**Computed formation energy and lattice parameter a of crystals with the spinel structure**

For 15 crystals with the spinel structure I computed formation energy and lattice parameter a at the LDA level in SIESTA 5.4.2. The table gives the values.

```
crystal   formation energy (eV/atom)   a (Å)
ZnNi2O4                      -1.3353   8.076
TiFe2O4                      -2.1936   8.318
CdAl2O4                      -2.9568   8.325
ZnRh2O4                      -1.3737   8.427
LiCu2F4                      -1.9553   8.463
Ga2CdO4                      -2.0138   8.569
CdRh2O4                      -1.2689   8.689
Na2LiF4                      -2.5438   8.769
LiAg2F4                      -1.7115   9.005
LiAu2F4                      -1.2694   9.101
Co2NiS4                      -0.7645   9.154
CuRh2S4                      -0.6600   9.696
ZnAl2S4                      -1.2236   9.958
CuRh2Se4                     -0.3046  10.252
CuRh2Te4                     -0.2018  10.933
```

The largest value of formation energy in this set, -0.2018 eV/atom, is that of CuRh2Te4. The smallest, -2.9568 eV/atom, is that of CdAl2O4. Crystals with a larger lattice parameter a mostly have a higher formation energy as well.

An exception is Na2LiF4: its lattice parameter a (8.769 Å) is larger than that of ZnNi2O4 (8.076 Å), yet its formation energy (-2.5438 eV/atom) is lower than that of ZnNi2O4 (-1.3353 eV/atom). Although the lattice parameter a of CdRh2O4 (8.689 Å) is close to that of Na2LiF4 (8.769 Å), their formation energies differ clearly, at -1.2689 eV/atom and -2.5438 eV/atom.